## Calculated density and density of states near the Fermi level of crystals of four elements

The table lists 15 crystals of four elements with their density and density of states near the Fermi level. All values come from r2SCAN calculations run in VASP 6.6.1.

```
crystal     structure  density (g/cm³)  DOS within 0.2 eV of the Fermi level (states/eV per atom)
Y2TaAs3O         Immm            6.686                                                       0.10
In2CuAu4Sn       Pmm2           12.448                                                       0.33
BaHfTi2O6      P4/mmm            7.114                                                       0.47
Y3Mg3Ag2Hg       Amm2            5.908                                                       0.98
Ti2TaRu4Mo     P4/mmm           10.809                                                       1.04
NbMoCN            R3m            8.233                                                       0.37
ZrHfMo2N4        Pmm2            9.898                                                       0.25
Sr2HfNbO6        I4/m            6.745                                                       0.25
CaTaPd4P4        C2/m            7.684                                                       0.22
Ni2PtIrSi4         Pm            9.541                                                       0.26
NbWMoC3          P3m1           10.594                                                       0.41
Nb2BiSbS4       P-3m1            6.198                                                       0.20
Zr2Hf2NbN5     I4/mmm           10.072                                                       0.29
ZrHfTi2N2        Amm2            7.776                                                       0.44
Ti3VSi2Ge2         Pm            5.506                                                       0.49
```

The density of states near the Fermi level and the density do not track each other here. Knowing one tells you little about the other. Ti2TaRu4Mo has the highest density of states near the Fermi level here, 1.04 states/eV per atom. Y2TaAs3O has the lowest, 0.10 states/eV per atom. Take the 4 crystals that contain titanium as one group. Their density of states near the Fermi level averages 0.61 states/eV per atom. Everything else averages 0.33 states/eV per atom. Whether all of these crystals can be made is a separate question. Calculations like these do not answer it. Some of the crystals exist only on paper.